The table lists the degree of spin polarisation near the Fermi level and net spin moment per atom of 7 crystals that contain niobium, which we calculate with optB88-vdW in VASP 6.6.1. The structures come from a prior relaxation with PBEsol. The formula alone fixes the mean atomic mass, so the calculations do not affect it.

| crystal | degree of spin polarisation (%) | mean atomic mass (u) | net moment per atom (μB) |
|---|---|---|---|
| NbMnSi2Pb2 (C2/m) | 24 | 103.07 | 0.53 |
| NbCrCN (R3m) | 1 | 42.73 | 0.46 |
| BaNbMnSb2 (I-4m2) | 30 | 105.74 | 0.42 |
| BaNbMnAs2 (I-4m2) | 27 | 87.00 | 0.39 |
| BaNbMnBi2 (I-4m2) | 42 | 140.63 | 0.38 |
| BaNbMnP2 (I-4m2) | 26 | 69.42 | 0.34 |
| TiNbO4 (P-4m2) | 84 | 34.13 | 0.15 |

Crystals with a larger net spin moment per atom mostly have a lower degree of spin polarisation near the Fermi level. An exception is BaNbMnSb2, whose net spin moment per atom of 0.42 μB is larger than that of BaNbMnP2 (0.34 μB), while its degree of spin polarisation near the Fermi level, 30 %, is higher than that of BaNbMnP2, 26 %.